Band gaps of crystals of space group Cm

The table lists the band gaps of 6 crystals of space group Cm, calculated with PBEsol+D3(BJ) in SIESTA. Before these calculations, r2SCAN+D3(BJ) relaxes the crystal structures. The formula alone fixes the mean atomic mass, so it is not a calculated result.

```
crystal,mean atomic mass (u),band gap (eV)
Bi3SbTe6,151.43,0.36
AlIn7Se8,91.41,0.53
In2SeS,85.17,1.15
Al5In3Se8,69.45,1.11
Al3InSe4,63.96,1.07
Ga4SeS3,56.76,1.37
```

In most pairs of crystals, the one with the larger band gap has the lower mean atomic mass. Compare In2SeS with Al3InSe4: In2SeS has the larger band gap (1.15 eV versus 1.07 eV) but the higher mean atomic mass (85.17 u versus 63.96 u). Compared with measurement, PBEsol+D3(BJ) usually underestimates band gaps.